**Table of sheets that contain selenium with their interlayer binding energy, mean nearest-neighbour distance and layer spacing**

The following table collects calculated interlayer binding energy, mean nearest-neighbour distance and layer spacing for 12 sheets that contain selenium. We obtain them with rev-vdW-DF2 in Quantum ESPRESSO 7.5.

```
crystal                           form  binding energy of the two layers (J/m²)  mean nearest-neighbour distance (Å)  layer spacing (Å)
SnSeS          turned 180°, Se over Se                                   0.2707                                 2.65             6.0003
WSe2        parallel, Se over a hollow                                   0.3300                                 2.54             6.5903
GaSe              parallel, Se over Se                                   0.1585                                 2.46             8.6872
HgGeSe2        turned 180°, Se over Se                                   0.2016                                 2.62             8.3808
GeSe              parallel, Ge over Ge                                   0.2391                                 2.55             4.6178
In2SeS       parallel, S over a hollow                                   0.2469                                 2.61             8.2698
MoTeSe         turned 180°, Te over Se                                   0.2309                                 2.61             7.4248
HfSeS              parallel, Se over S                                   0.1954                                 2.59             6.6072
MoSeS              parallel, S over Mo                                   0.3607                                 2.45             6.3210
MoSe2          turned 180°, Se over Se                                   0.2275                                 2.54             7.1302
PbSe     turned 180°, Pb over a hollow                                   0.2722                                 2.82             4.4069
GaInSe2        turned 180°, Se over Se                                   0.1584                                 2.58             8.9461
```

The interlayer binding energy ranges from 0.1584 J/m² for GaInSe2 to 0.3607 J/m² for MoSeS. The layer spacing and the interlayer binding energy tend to move in opposite directions: a larger layer spacing usually comes with a lower interlayer binding energy. WSe2 runs against this tendency: its layer spacing is larger than that of GeSe (6.5903 Å against 4.6178 Å), yet its interlayer binding energy is higher (0.3300 J/m² against 0.2391 J/m²). Compare In2SeS with HfSeS as well. Here the larger layer spacing belongs to In2SeS (8.2698 Å, while HfSeS has 6.6072 Å), and still In2SeS shows a higher interlayer binding energy, namely 0.2469 J/m² against 0.1954 J/m². WSe2 and HfSeS have nearly the same layer spacing (6.5903 Å and 6.6072 Å) but clearly different interlayer binding energies (0.3300 J/m² and 0.1954 J/m²).